**Density and lattice parameter a for crystals of space group P4/nmm that contain antimony**

The table lists the density and lattice parameter a of 6 crystals of space group P4/nmm that contain antimony, calculated with PBE+D3(BJ) in GPAW. Only the mean atomic mass is not a calculated value. It is derived from the formula.

```
crystal   density (g/cm³)  a (Å)  mean atomic mass (u)
InSb                7.182  4.821                 118.3
Sb2Se               7.072  3.589                 107.5
Sb2Se2O             6.379  3.937                  83.5
SbBrO               6.068  3.809                  72.6
SrSbSe2F            5.421  4.074                  77.3
LiSbSe2             5.173  3.983                  71.7
```

In this set, the lattice parameter a does not follow the mean atomic mass in any clear way. Of all entries, InSb reaches the largest lattice parameter a with 4.821 Å, while Sb2Se stays at 3.589 Å, the smallest value listed.